The table below lists the band gap and elastic constant C11 of 13 crystals that contain calcium, as calculated with r2SCAN in VASP 6.6.1.

| crystal | structure | band gap (eV) | C11 (GPa) |
|---|---|---|---|
| CaB6 | Pm-3m | 0.0 | 449.8 |
| CaAs2O6 | P-31m | 4.4 | 332.7 |
| CaPt2 | cubic Laves | 0.0 | 214.8 |
| CaMgFeH6 | F-43m | 2.2 | 160.3 |
| Ca3SiO | Pm-3m | 0.2 | 143.9 |
| CaAl2 | cubic Laves | 0.0 | 122.1 |
| CaGe2 | R-3m | 0.0 | 112.9 |
| Ca3GeN | Pm-3m | 0.0 | 108.5 |
| Ca3AsBr3 | Pm-3m | 2.0 | 89.8 |
| CaSi2 | P4_332 | 0.0 | 86.4 |
| CaCd3 | Cu3Au type | 0.0 | 53.0 |
| K5Ca2P3 | I4/mmm | 0.9 | 49.9 |
| CaAs2C | R-3m | 0.8 | 32.2 |

At the extremes of the table are CaB6, whose elastic constant C11 of 449.8 GPa is the highest elastic constant C11 listed, and CaAs2C, whose elastic constant C11 of 32.2 GPa is the lowest elastic constant C11. Within this set of crystals, the band gap does not appear to depend on the elastic constant C11 in any systematic way.